## Computed band gap and effective electron mass for crystals of space group P4_2/mmc

We calculated the band gap and effective electron mass of 9 crystals of space group P4_2/mmc with PBEsol as implemented in VASP, and the table that follows reports the values obtained.

| crystal | band gap (eV) | electron mass (mₑ) |
|---|---|---|
| PtS | 0.46 | 1.10 |
| BaSrHfTiO6 | 2.36 | 0.61 |
| BaSrScTaO6 | 3.06 | 0.54 |
| CsRbSCl6 | 2.18 | 0.58 |
| CsKInAgCl6 | 0.76 | 0.26 |
| BaSrHfSnO6 | 3.47 | 0.35 |
| SrAgAs | 0.31 | 0.16 |
| BaSrZrPbO6 | 1.69 | 0.30 |
| CsKSnCl6 | 2.48 | 0.49 |

Sorting the crystals by band gap does not bring their effective electron mass into any recognizable order. Within the table, PtS has the largest effective electron mass, at 1.10 mₑ, while SrAgAs has the smallest, at 0.16 mₑ.